For 10 crystals of space group Imma, the maximum atomic spin moment, formation energy and band gap on the k-point mesh were calculated with PBE+U, using VASP 6.6.1, and are listed in the table. Zero stands for any gap under 0.1 eV.

| crystal | max. spin moment of an atom (μB) | formation energy (eV/atom) | gap on the k-point mesh (eV) |
|---|---|---|---|
| SrMn2TlF7 | 4.7 | -3.126 | 3.69 |
| Na2MnCoF7 | 3.9 | -2.763 | 0.82 |
| RbTlFeF6 | 4.4 | -2.566 | 0.00 |
| VTl2CoF7 | 2.8 | -2.576 | 2.29 |
| CsNiHgF6 | 2.3 | -2.164 | 1.92 |
| LiZrFeO4 | 4.3 | -2.729 | 2.29 |
| CsZnNiF6 | 2.3 | -2.472 | 1.44 |
| LiCoSnO4 | 0.0 | -1.892 | 2.39 |
| RbMnAlF6 | 4.7 | -3.448 | 4.14 |
| RbLiMnF6 | 3.1 | -2.785 | 0.00 |

The highest formation energy in the table belongs to LiCoSnO4, at -1.892 eV/atom, and the lowest to RbMnAlF6, at -3.448 eV/atom. On the whole, the formation energy and the maximum atomic spin moment move in opposite directions: a higher formation energy mostly goes with a smaller maximum atomic spin moment.

Compare RbTlFeF6 with RbLiMnF6: the formation energy is -2.566 eV/atom for RbTlFeF6 and -2.785 eV/atom for RbLiMnF6, so RbTlFeF6 has the higher formation energy. Its maximum atomic spin moment, however, is larger, 4.4 μB against 3.1 μB. Taking only the 4 crystals that contain manganese, the formation energy averages -3.030 eV/atom. The remaining crystals average -2.400 eV/atom.